All values in the table were calculated with PET-OMAD-S in UPET and give the maximum shift of a host atom and defect formation energy of 8 point defects in crystals that contain arsenic.

| crystal | crystal structure | defect | max. shift of a host atom (Å) | defect formation energy (eV) |
|---|---|---|---|---|
| Mg6SnAs | Amm2 | Mg vacancy (next to 2 As and 10 Mg), cell of 31 atoms | 1.3 | 0.23 |
| AlGaAsN | P3m1 | Ga-on-Al antisite (4-fold site), cell of 32 atoms | 0.0 | 0.25 |
| Ba7Ga4As9 | Pmmn | As vacancy (site 5 of 5), cell of 39 atoms | 0.6 | 1.58 |
| TaAs | WC type | B interstitial, cell of 37 atoms | 0.2 | 2.04 |
| Al2In2As3P | Fmm2 | P-on-Al antisite, cell of 40 atoms | 0.1 | 2.38 |
| TaSiAs | P4/nmm | B interstitial, +1% biaxial strain in the (001) plane, cell of 25 atoms | 0.3 | 2.47 |
| Ga4Sb3As | P-43m | Sb interstitial, cell of 33 atoms | 2.2 | 2.83 |
| TiAs | P6_3/mmc | As vacancy (site 2 of 2), cell of 31 atoms | 0.1 | 3.46 |

Among these crystals, the As vacancy in TiAs has the highest defect formation energy, at 3.46 eV, and the Mg vacancy in Mg6SnAs the lowest defect formation energy, at 0.23 eV. The maximum shift of a host atom and the defect formation energy show no clear relation in this table.

All defects are neutral. Their energies are given for exchange of atoms with the pure elements.